Below you'll find the density and volume per atom of 9 crystals of space group R-3m. Everything was calculated in UPET 0.3.1 at the PET-MAD-S 1.6+D3(BJ) level. Just to be clear, the mean atomic mass comes from the formula, not from the calculations.

| crystal | mean atomic mass (u) | density (g/cm³) | volume per atom (Å³) |
|---|---|---|---|
| B6O | 11.55 | 2.667 | 7.2 |
| NaHF2 | 15.50 | 2.246 | 11.5 |
| RbYF4 | 41.73 | 4.139 | 16.7 |
| Y2ScInN4 | 49.20 | 6.233 | 13.1 |
| InCuO2 | 52.59 | 6.469 | 13.5 |
| BaCdCl2F2 | 59.77 | 4.122 | 24.1 |
| BaHgCl2F2 | 74.47 | 4.870 | 25.4 |
| Bi2S3 | 102.83 | 6.580 | 26.0 |
| Sb2Te3 | 125.26 | 6.326 | 32.9 |

There's a general trend here: the higher the mean atomic mass, the higher the density, more or less. One exception is BaCdCl2F2 against Y2ScInN4: BaCdCl2F2 has the higher mean atomic mass (59.77 u versus 49.20 u), but its density is lower, 4.122 g/cm³ versus 6.233 g/cm³. For BaCdCl2F2, the heavier atoms would point to a higher density, but they are spread out more, 24.1 Å³ per atom versus 13.1 Å³ for Y2ScInN4. With density being mean atomic mass over volume per atom, that makes BaCdCl2F2 the less dense one. The 4 crystals that contain fluorine have a mean density of 3.844 g/cm³, the rest 5.655 g/cm³. Of all the crystals listed, Bi2S3 comes out with the highest density, 6.580 g/cm³, while NaHF2 has the lowest, 2.246 g/cm³. One caveat: whether all of these crystals can be made is not something this kind of calculation shows, and some exist only on paper.